**How crystals of two elements compare in bulk modulus, longitudinal speed of sound and mean nearest-neighbour distance**

Each of the 18 crystals of two elements in this table comes with its bulk modulus, longitudinal speed of sound and mean nearest-neighbour distance, as calculated with PBE in ABINIT.

\begin{tabular}{lrrrr}
\hline
crystal & structure & bulk modulus (GPa) & longitudinal speed of sound (km/s) & mean nearest-neighbour distance (Å) \\
\hline
Si3C5 & P-43m & 237 & 12.752 & 1.7451 \\
TaMo & CsCl type & 230 & 4.965 & 2.7970 \\
NbMo & CsCl type & 216 & 5.888 & 2.7960 \\
NbV & CsCl type & 172 & 5.184 & 2.7431 \\
AlP & zinc blende & 82 & 7.940 & 2.3853 \\
Si7Sn & P-43m & 78 & 7.118 & 2.4133 \\
GaP & zinc blende & 78 & 6.029 & 2.3862 \\
MgS & rock salt & 75 & 7.422 & 2.6160 \\
HgO & wurtzite & 74 & 2.924 & 2.2702 \\
BaO & rock salt & 69 & 4.552 & 2.8035 \\
CdSe & rock salt & 61 & 3.797 & 2.8690 \\
GeSe & rock salt & 58 & 4.578 & 2.8310 \\
BaSi2 & P4\_332 & 52 & 4.812 & 2.7770 \\
InAs & zinc blende & 49 & 3.938 & 2.6818 \\
CdSe & wurtzite & 44 & 3.462 & 2.6830 \\
HgSe & wurtzite & 41 & 2.802 & 2.7111 \\
BaSe & rock salt & 36 & 3.649 & 3.3383 \\
LiCl & rock salt & 32 & 5.358 & 2.5806 \\
\hline
\end{tabular}

A higher bulk modulus mostly comes with a higher longitudinal speed of sound. HgO and LiCl go against this trend. HgO has the higher bulk modulus (74 GPa against 32 GPa), yet its longitudinal speed of sound is lower, at 2.924 km/s against 5.358 km/s. On average, the longitudinal speed of sound is 8.227 km/s for the 3 crystals that contain silicon and 4.833 km/s for the others.